Point defects in crystals that contain sulfur and their calculated distance to the site's neighbours and change in volume per atom

Listed here are 6 point defects in crystals that contain sulfur together with their distance to the site's neighbours and change in volume per atom, which were computed with optB88-vdW using CP2K.

```json
[
  {"crystal": "MoS2", "crystal structure": "P6_3/mmc", "defect": "6.25% Cl", "mean distance to neighbours (Å)": 2.5490, "change in volume (%)": 0.093},
  {"crystal": "PtS2", "crystal structure": "CdI2 type", "defect": "2.78% Sb", "mean distance to neighbours (Å)": 2.6611, "change in volume (%)": 0.082},
  {"crystal": "ZrTiS4", "crystal structure": "P-3m1", "defect": "25% As, +1% biaxial strain in the (0001) plane", "mean distance to neighbours (Å)": 2.7399, "change in volume (%)": 2.893},
  {"crystal": "TaS2", "crystal structure": "P6_3/mmc", "defect": "Te-doped, cell of 24 atoms", "mean distance to neighbours (Å)": 2.8242, "change in volume (%)": 3.459},
  {"crystal": "NbWSe3S", "crystal structure": "P3m1", "defect": "8.33% Bi", "mean distance to neighbours (Å)": 2.9652, "change in volume (%)": 1.741},
  {"crystal": "NbW2MoS8", "crystal structure": "P-6m2", "defect": "12.5% Sb", "mean distance to neighbours (Å)": 3.0385, "change in volume (%)": 3.951}
]
```

At one end of the range stands NbW2MoS8 with 12.5% Sb, whose change in volume per atom of 3.951 % is the largest in the table, and at the other end PtS2 with 2.78% Sb, with 0.082 %. In general, a larger distance to the site's neighbours goes along with a larger change in volume per atom in this set. PtS2 with 2.78% Sb and MoS2 with 6.25% Cl go against this: PtS2 with 2.78% Sb has the larger distance to the site's neighbours of the two (2.6611 Å against 2.5490 Å), yet its change in volume per atom is smaller (0.082 % against 0.093 %).